## Calculated degree of spin polarisation near the Fermi level and net spin moment per atom of crystals of space group Cmmm

We ran LAK calculations in VASP 6.6.1 for 8 crystals of space group Cmmm. The table shows the resulting degree of spin polarisation near the Fermi level and net spin moment per atom. The relaxed structures come from PBEsol.

| crystal | degree of spin polarisation (%) | net moment per atom (μB) |
|---|---|---|
| MnNi2Pt | 41.1 | 1.4 |
| Mn3Zn4Cu | 39.4 | 1.3 |
| CrNiF4 | 72.3 | 0.7 |
| CrPbO4 | 100.0 | 0.3 |
| NiCuCl4 | 50.2 | 0.3 |
| NbRuO4 | 73.2 | 0.2 |
| TaRuO4 | 83.6 | 0.2 |
| TiTaO4 | 76.9 | 0.1 |

In degree of spin polarisation near the Fermi level, Mn3Zn4Cu sits at the bottom with 39.4 %. CrPbO4 sits at the top with 100.0 %. A larger net spin moment per atom tends to go with a lower degree of spin polarisation near the Fermi level. CrPbO4 and NbRuO4 break the trend. With 0.3 μB, the net spin moment per atom of CrPbO4 is larger than the 0.2 μB of NbRuO4. The degree of spin polarisation near the Fermi level of CrPbO4 is higher, though: 100.0 % against 73.2 %. For the 4 crystals that contain oxygen, the degree of spin polarisation near the Fermi level averages 83.4 %. The remaining crystals average 50.8 %.